Below are the volumes per atom of 15 crystals of space group Imm2. These were computed, not measured. We used rev-vdW-DF2 as run in VASP 6.6.1. The mean atomic mass came from the formula alone, not from the calculations.

```
crystal,mean atomic mass (u),volume per atom (Å³)
Sn2Te3Se,116.5,31.98
Hf3WTe8,145.0,28.77
Ge3Sn,84.1,26.35
Re2Te3Se,139.0,24.09
SiGe3,61.5,22.46
WSeS,98.3,19.32
Ta3NbS8,74.4,19.03
W3MoS8,75.3,17.96
WMo3S8,60.7,17.88
Ge3C,57.5,17.31
B2SbN,39.3,14.83
AlGaB2N4,21.8,11.71
TiSi2C3,23.3,11.34
AlGa2N3,34.7,11.23
TaNbN2,75.5,10.93
```

Of all the crystals, Sn2Te3Se reached the largest volume per atom: 31.98 Å³. TaNbN2 had the smallest volume per atom: 10.93 Å³. Mean atomic mass and volume per atom tended to rise together. A higher mean atomic mass usually came with a larger volume per atom. The tendency failed for TaNbN2 and Ge3C. TaNbN2 had a higher mean atomic mass (75.5 u against 57.5 u). But its volume per atom of 10.93 Å³ was smaller than the 17.31 Å³ of Ge3C. Among the crystals that contain tellurium, 3 in all, the volume per atom averaged 28.28 Å³. The remaining crystals averaged 16.70 Å³.